# Computed degree of spin polarisation near the Fermi level and density of states near the Fermi level of crystals that contain chromium

For 8 crystals that contain chromium, the degree of spin polarisation near the Fermi level and density of states near the Fermi level given here were obtained from calculations with PBE, performed in VASP 6.6.1.

```
crystal            degree of spin polarisation (%)  DOS within 0.2 eV of the Fermi level (states/eV per atom)
VCrPt4 (C2/m)                                23.43                                                      0.903
MnCr3Si4 (R3)                                 6.54                                                      0.814
BaCr2As2 (I4/mmm)                            26.02                                                      0.726
CrSe (NiAs type)                             36.17                                                      0.576
TiNbCrN3 (Imm2)                               6.33                                                      0.503
Ba2MnCrO6 (P-3m1)                            77.92                                                      0.460
TiCr3O6 (R3)                                 98.78                                                      0.411
Ta2CrN3 (P-6)                                71.45                                                      0.392
```

As a rule, though with some deviations, the crystals whose degree of spin polarisation near the Fermi level is higher are those whose density of states near the Fermi level is lower. VCrPt4 and TiNbCrN3 do not follow the tendency. The degree of spin polarisation near the Fermi level is 23.43 % for VCrPt4 and 6.33 % for TiNbCrN3, so higher for VCrPt4, while the density of states near the Fermi level of VCrPt4 (0.903 states/eV per atom) is higher than that of TiNbCrN3 (0.503 states/eV per atom). The values of the density of states near the Fermi level span the interval between 0.392 states/eV per atom, found for Ta2CrN3, and 0.903 states/eV per atom, found for VCrPt4.